The effective hole mass and minimum direct gap of 7 crystals of space group R3m are given below. These values come from calculations with rSCAN in GPAW. Before these calculations, all structures had been relaxed with PBEsol. The mean atomic masses require no calculation. They are taken from the formulas.

```
crystal  mean atomic mass (u)  hole mass (mₑ)  minimum direct gap (eV)
Sb3AsS3                    77           1.085                    2.075
InAlN2                     42           0.421                    1.243
Tl3AsS3                   112           0.404                    0.989
ScInN2                     47           0.931                    1.715
Bi3AsS3                   114           0.659                    1.670
ZrSiC2                     36           0.777                    1.263
AlBSbAs                    59           0.219                    1.444
```

The effective hole mass ranges from 0.219 mₑ for AlBSbAs to 1.085 mₑ for Sb3AsS3. So Sb3AsS3 has the largest value, and AlBSbAs has the smallest. Next we compare the minimum direct gap with the effective hole mass. Crystals with a larger minimum direct gap mostly have a larger effective hole mass as well. An example against the trend is AlBSbAs compared with InAlN2. With 1.444 eV against 1.243 eV, AlBSbAs has the larger minimum direct gap. Its effective hole mass, however, is smaller: 0.219 mₑ against 0.421 mₑ. Two crystals can match in the minimum direct gap and still differ in the effective hole mass. For InAlN2 and ZrSiC2 the minimum direct gaps are 1.243 eV and 1.263 eV. The effective hole masses are 0.421 mₑ and 0.777 mₑ.